# Table of mean nearest-neighbour distance and surface energy for films with (110) faces that contain nickel

Below are the mean nearest-neighbour distance and surface energy of 9 films with (110) faces that contain nickel. Every value was computed with EAM using LAMMPS 22 Jul 2025.

| crystal | crystal structure | film | mean nearest-neighbour distance (Å) | surface energy (J/m²) |
|---|---|---|---|---|
| Fe4Ni(110) | I4/m | 13.5 Å | 2.456 | 1.8 |
| Fe5Ni4Pt(110) | Pmmm | 4.2 Å | 2.478 | 1.8 |
| CoNi2Cu(110) | Pmm2 | 8.0 Å | 2.485 | 1.7 |
| CoNiCu(110) | I4mm | 5.2 Å | 2.487 | 1.8 |
| Fe2NiPt(110) | Pmmm | 8.5 Å | 2.492 | 2.1 |
| NiCu(110) | P4/mmm | 7.1 Å | 2.502 | 2.7 |
| NiCu5(110) | P4/mmm | 7.1 Å | 2.527 | 2.2 |
| ZrNi(110) | Cmcm | 6.3 Å | 2.584 | 2.4 |
| NiPdPt2(110) | Pmmm | 8.9 Å | 2.612 | 2.1 |

The mean nearest-neighbour distance is largest for NiPdPt2(110) and smallest for Fe4Ni(110), at 2.612 Å and 2.456 Å respectively. There is a general tendency here: where the surface energy is higher, the mean nearest-neighbour distance is usually larger as well. This does not hold for NiCu(110) and NiPdPt2(110). The surface energy of NiCu(110) is higher (2.7 J/m² against 2.1 J/m²), but its mean nearest-neighbour distance of 2.502 Å is smaller than the 2.612 Å of NiPdPt2(110).